## Poisson's ratio and Debye temperature in crystals that contain oxygen

The table below lists the Poisson's ratio and Debye temperature of 9 crystals that contain oxygen, all of which I calculated with PET-OMAD-S in UPET.

| crystal | Poisson's ratio | elastic Debye temperature (K) |
|---|---|---|
| Hf2SiGeO8 (Pmmm) | 0.314 | 539 |
| ZrHfSi2O8 (I-4m2) | 0.294 | 635 |
| NbWO5 (Pmc2_1) | 0.140 | 281 |
| CuScO2 (R-3m) | 0.396 | 380 |
| SrCaW2O8 (I-4) | 0.316 | 311 |
| Ti3Mo3C2O4 (P-3m1) | 0.328 | 578 |
| TiWO5 (Pmn2_1) | 0.346 | 427 |
| HfO2 (P2_1/c) | 0.278 | 457 |
| SiGe3O8 (Immm) | 0.252 | 785 |

Of the crystals listed, CuScO2 has the highest Poisson's ratio, 0.396, and NbWO5 the lowest, 0.140. Sorting the crystals by Debye temperature brings no clear order into their Poisson's ratio.